The table below lists maximum zone-centre phonon frequency without LO shift, Young's modulus and heat capacity at 300 K for 7 crystals of three elements. All values were calculated with PET-OMAD-S in UPET 0.3.1.

```
crystal  structure  max. phonon at Γ, no LO shift (cm⁻¹)  Young's modulus (GPa)  isobaric heat capacity at 300 K (J/(K·mol of atoms))
TiBeSi    P6_3/mmc                                   688                  199.4                                                  19.1
AlPO4          I-4                                  1084                   48.0                                                  15.6
Al4AsP3      P-4m2                                   453                  104.5                                                  21.1
Al2CuAg      P-6m2                                   282                   88.8                                                  24.5
AlNiCu2       P2/m                                   336                  147.5                                                  23.4
BaHgO2        R-3m                                   635                   35.7                                                  22.0
Si3GeO8       Pmmm                                   902                  449.6                                                  15.2
```

For heat capacity at 300 K, Al2CuAg is at the top with 24.5 J/(K·mol of atoms). Si3GeO8 is at the bottom with 15.2 J/(K·mol of atoms). Maximum zone-centre phonon frequency without LO shift and heat capacity at 300 K mostly move in opposite directions. Where the maximum zone-centre phonon frequency without LO shift is higher, the heat capacity at 300 K is usually lower. Compare AlPO4 with Si3GeO8. AlPO4 has the higher maximum zone-centre phonon frequency without LO shift of the two, 1084 cm⁻¹ against 902 cm⁻¹. Its heat capacity at 300 K is still higher, 15.6 J/(K·mol of atoms) against 15.2 J/(K·mol of atoms).